Here are volumes per atom for 13 crystals that contain indium. The calculations used MACE-MPA-0 and were carried out in MACE 0.3.16. The mean atomic mass follows directly from the formula of each crystal.

```
crystal             volume per atom (Å³)  mean atomic mass (u)
Sc2InN3 (C2/m)                     11.93                  41.1
AlGa3In2N6 (Pm)                    12.80                  45.8
TiIn2MoO6 (P4/mmm)                 12.98                  46.9
InNi3 (Cu3Au type)                 13.08                  72.7
Sc2GaInN4 (Pm)                     14.10                  41.3
Ca2In2O5 (Ima2)                    14.71                  43.3
InCu4Ag (P-6m2)                    14.88                  79.5
In3Cu5O4 (C2/m)                    16.74                  60.5
InBi3Se2O4 (Amm2)                  18.51                  96.4
Al7InAs8 (P-3m1)                   19.26                  56.4
Al3InAs3N (Cm)                     21.39                  54.3
Al2GaIn2As5 (Cm)                   25.75                  72.8
InAuSb2 (P-4m2)                    32.91                 138.8
```

The volume per atom ranges from 11.93 Å³ for Sc2InN3 to 32.91 Å³ for InAuSb2. Where the mean atomic mass is higher, the volume per atom is usually larger too.

Compare InCu4Ag with Al3InAs3N. The mean atomic mass of InCu4Ag, 79.5 u, is higher than the 54.3 u of Al3InAs3N. The volume per atom of InCu4Ag, 14.88 Å³, is smaller than the 21.39 Å³ of Al3InAs3N. This goes against the tendency. A further case runs against the tendency. For AlGa3In2N6, the mean atomic mass is 45.8 u, and for Sc2GaInN4 it is 41.3 u. The volume per atom of AlGa3In2N6 is smaller, at 12.80 Å³ compared to 14.10 Å³ for Sc2GaInN4. InNi3 and Al2GaIn2As5 share almost the same mean atomic mass: 72.7 u against 72.8 u. Their volume per atom differs clearly: 13.08 Å³ against 25.75 Å³.